# The maximum atomic spin moment and formation energy of crystals of space group P4/mmm

Listed are 15 crystals of space group P4/mmm with their maximum atomic spin moment and formation energy, each calculated with LDA in VASP 6.6.1.

| crystal | max. spin moment of an atom (μB) | formation energy (eV/atom) |
|---|---|---|
| Fe5Co3Pd2 | 2.65 | 0.0514 |
| CdFeF4 | 3.61 | −2.1016 |
| NaMn6ZnN2 | 2.48 | −0.1185 |
| MnFeCo6 | 1.97 | −0.0024 |
| Fe5Co3Ni2 | 2.56 | 0.0814 |
| TiMnPb2O6 | 2.55 | −2.1851 |
| CdCuF4 | 0.61 | −1.8528 |
| Mn5Mo3 | 1.31 | 0.1541 |
| Fe2Co9Pt | 2.10 | 0.0232 |
| TaAlCo6 | 0.64 | −0.2919 |
| La2ScFeS6 | 2.01 | −1.5648 |
| CdNiF4 | 1.62 | −1.8686 |
| CoNiGe2 | 0.17 | −0.1291 |
| AlCo6W | 0.34 | −0.2420 |
| MnFe3 | 2.10 | 0.0469 |

In this table, the maximum atomic spin moment and the formation energy show no clear connection. Although the maximum atomic spin moment of Fe5Co3Ni2 (2.56 μB) is close to that of TiMnPb2O6 (2.55 μB), their formation energy differs clearly: 0.0814 eV/atom against −2.1851 eV/atom. The maximum atomic spin moment ranges from 0.17 μB for CoNiGe2 to 3.61 μB for CdFeF4.